# Crystals that contain platinum: density and mean nearest-neighbour distance

Listed below are 12 crystals that contain platinum together with their density and mean nearest-neighbour distance. These values were obtained from calculations with MACE-MPA-0 performed in MACE.

\begin{tabular}{lrrr}
\hline
crystal & structure & density (g/cm³) & mean nearest-neighbour distance (Å) \\
\hline
PtSiS & P2\_13 & 8.468 & 2.297 \\
Ti2PtIrSi4 & Pm & 8.668 & 2.403 \\
CoPd6PtSi8 & Pm & 8.058 & 2.409 \\
CoPt2RuSi8 & P4mm & 7.045 & 2.413 \\
Pt3IrSi3Ge & Pm & 12.600 & 2.440 \\
Pt2SiGe & Pmc2\_1 & 12.766 & 2.446 \\
Pd5PtGe3 & Amm2 & 11.200 & 2.538 \\
YFeNi3Pt & P-6m2 & 9.553 & 2.544 \\
FePtSe2 & P-3m1 & 9.721 & 2.572 \\
CuPt3 & P4/mmm & 18.241 & 2.697 \\
AgPtMo2 & Pmm2 & 12.990 & 2.727 \\
Au3Pt & P-6m2 & 18.672 & 2.876 \\
\hline
\end{tabular}

Crystals with a larger mean nearest-neighbour distance generally also had a higher density. This did not hold for YFeNi3Pt and Pt3IrSi3Ge. The mean nearest-neighbour distance of YFeNi3Pt, 2.544 Å, exceeded that of Pt3IrSi3Ge, 2.440 Å, but the density of YFeNi3Pt was lower, at 9.553 g/cm³ against 12.600 g/cm³.